**Computed Young's modulus and minimum optical phonon frequency, crystals of space group Pm**

For 13 crystals of space group Pm, the Young's modulus and minimum optical phonon frequency below were calculated with MACE-MPA-0 in MACE.

```json
[
  {"crystal": "Ga2B2Sb3As", "Young's modulus (GPa)": 86.4, "min. optical phonon at Γ (cm⁻¹)": 49},
  {"crystal": "CdSiH2O4", "Young's modulus (GPa)": 164.8, "min. optical phonon at Γ (cm⁻¹)": 140},
  {"crystal": "AlGa7Sb2As6", "Young's modulus (GPa)": 74.3, "min. optical phonon at Γ (cm⁻¹)": 49},
  {"crystal": "Zr2TiMoSi4", "Young's modulus (GPa)": 229.0, "min. optical phonon at Γ (cm⁻¹)": 118},
  {"crystal": "La3TiO6", "Young's modulus (GPa)": 99.0, "min. optical phonon at Γ (cm⁻¹)": 79},
  {"crystal": "AlCd2Cu", "Young's modulus (GPa)": 45.9, "min. optical phonon at Γ (cm⁻¹)": 42},
  {"crystal": "CoPt5Si5Ge", "Young's modulus (GPa)": 168.1, "min. optical phonon at Γ (cm⁻¹)": 60},
  {"crystal": "CrMoBiSb3", "Young's modulus (GPa)": 90.5, "min. optical phonon at Γ (cm⁻¹)": 56},
  {"crystal": "Zr7NiSi8", "Young's modulus (GPa)": 185.8, "min. optical phonon at Γ (cm⁻¹)": 65},
  {"crystal": "Co6NiRu", "Young's modulus (GPa)": 282.0, "min. optical phonon at Γ (cm⁻¹)": 88},
  {"crystal": "NiPd2RuSi4", "Young's modulus (GPa)": 185.5, "min. optical phonon at Γ (cm⁻¹)": 99},
  {"crystal": "CoNi2Cu3Sn2", "Young's modulus (GPa)": 120.0, "min. optical phonon at Γ (cm⁻¹)": 77},
  {"crystal": "Fe3Ni5", "Young's modulus (GPa)": 200.7, "min. optical phonon at Γ (cm⁻¹)": 91}
]
```

Crystals with a higher minimum optical phonon frequency mostly have a higher Young's modulus. CdSiH2O4 breaks this tendency: its minimum optical phonon frequency is higher than that of Co6NiRu (140 cm⁻¹ against 88 cm⁻¹), yet its Young's modulus is lower (164.8 GPa against 282.0 GPa). The minimum optical phonon frequency ranges from 42 cm⁻¹ for AlCd2Cu to 140 cm⁻¹ for CdSiH2O4. For the 3 crystals that contain antimony, the mean minimum optical phonon frequency is 51 cm⁻¹. For the rest it is 86 cm⁻¹.

Such calculations leave open whether every crystal here can be made. Some exist only on paper.